Crystals that contain bismuth: density and volume per atom

For 20 crystals that contain bismuth, the density and volume per atom were calculated with PBE in the unnamed plane-wave code and are given in the table. Values of the mean atomic mass derive from the formula rather than from the calculations.

| crystal | structure | density (g/cm³) | mean atomic mass (u) | volume per atom (Å³) |
|---|---|---|---|---|
| ReBiH4 | F-43m | 10.79 | 66.54 | 10.2 |
| Ge2BiP3 | P-3m1 | 6.31 | 74.53 | 19.6 |
| Bi2H3 | Cmmm | 7.48 | 84.20 | 18.7 |
| CoBiC | P4/nmm | 9.39 | 93.31 | 16.5 |
| BiSb2O2 | P4/mmm | 7.14 | 96.90 | 22.5 |
| Si2BiTe2 | I4/mmm | 5.64 | 104.07 | 30.7 |
| NbBiF | P4/mmm | 8.54 | 106.96 | 20.8 |
| BiN | zinc blende | 8.65 | 111.49 | 21.4 |
| BiO | P6mm | 8.03 | 112.49 | 23.3 |
| BiP | CsCl type | 8.60 | 119.98 | 23.2 |
| Zn3Bi2 | P4/mmm | 8.38 | 122.82 | 24.3 |
| Mo2Bi | P6_3/mmc | 10.63 | 133.63 | 20.9 |
| SiBi2Te5 | Pbam | 6.87 | 135.51 | 32.7 |
| BiTe3 | Cmcm | 7.20 | 147.94 | 34.1 |
| Bi3Te2S | P-62m | 8.34 | 152.37 | 30.3 |
| MoBi | rock salt | 11.00 | 152.47 | 23.0 |
| Ta2Bi2O | I4/mmm | 10.38 | 159.17 | 25.5 |
| Ta2Bi2O | P4/mmm | 12.85 | 159.17 | 20.6 |
| Bi3O | P4/mmm | 9.60 | 160.73 | 27.8 |
| Pb2Bi | rutile | 7.79 | 207.79 | 44.3 |

A volume per atom of 44.3 Å³ is calculated for Pb2Bi, the largest value in the table. The smallest, 10.2 Å³, belongs to ReBiH4. Crystals with a higher mean atomic mass tend to have a larger volume per atom as well. Ta2Bi2O (P4/mmm) does not follow this tendency. Compared with Si2BiTe2, it has the higher mean atomic mass (159.17 u against 104.07 u), but the smaller volume per atom (20.6 Å³ against 30.7 Å³).

PBE usually gives slightly larger volumes than are measured, which leads to densities that are slightly too low.